# A table of mean nearest-neighbour distance, density of states near the Fermi level and density for crystals of space group C2/m

This table lists the mean nearest-neighbour distance, density of states near the Fermi level and density of 15 crystals of space group C2/m. The values were calculated with r2SCAN in VASP. The mean atomic mass is not a calculated result. It follows directly from the chemical formula.

| crystal | mean atomic mass (u) | mean nearest-neighbour distance (Å) | DOS within 0.2 eV of the Fermi level (states/eV per atom) | density (g/cm³) |
|---|---|---|---|---|
| NbW6 | 171 | 2.735 | 0.4 | 17.520 |
| Ta2Mo3 | 130 | 2.713 | 0.5 | 13.057 |
| InAg | 111 | 2.850 | 0.3 | 8.820 |
| Ag2Pd3Sn | 109 | 2.762 | 0.3 | 10.960 |
| NiCuPd2Sn4 | 101 | 2.609 | 0.4 | 8.860 |
| Ta3WC4 | 97 | 2.181 | 0.3 | 14.603 |
| Hf4CN3 | 96 | 2.255 | 0.3 | 13.593 |
| Ni3Sn2Sb2 | 94 | 2.567 | 0.4 | 8.605 |
| SrLaGa8 | 78 | 2.711 | 0.3 | 6.306 |
| Ti3Mo4 | 75 | 2.669 | 1.1 | 7.879 |
| HfRu3N4 | 67 | 2.126 | 0.6 | 10.824 |
| WMo3N4 | 66 | 2.161 | 0.4 | 10.891 |
| VW2Si6 | 65 | 2.567 | 0.3 | 8.238 |
| Ti2Nb3N5 | 44 | 2.141 | 0.4 | 7.202 |
| Ti5C2N3 | 31 | 2.117 | 0.3 | 5.191 |

InAg has a mean nearest-neighbour distance of 2.850 Å. This is the largest mean nearest-neighbour distance in the table. Ti5C2N3 has the smallest mean nearest-neighbour distance, at 2.117 Å. Most crystals with a larger mean nearest-neighbour distance also show a higher mean atomic mass. This does not have to hold for every pair. One exception can be seen when Ti3Mo4 is compared with Ta3WC4. Ti3Mo4 has the larger mean nearest-neighbour distance, 2.669 Å against 2.181 Å. But its mean atomic mass is lower, 75 u against 97 u. NbW6 has a mean nearest-neighbour distance of 2.735 Å, and Ag2Pd3Sn has 2.762 Å. These are nearly the same. Their values of mean atomic mass, 171 u and 109 u, are clearly different.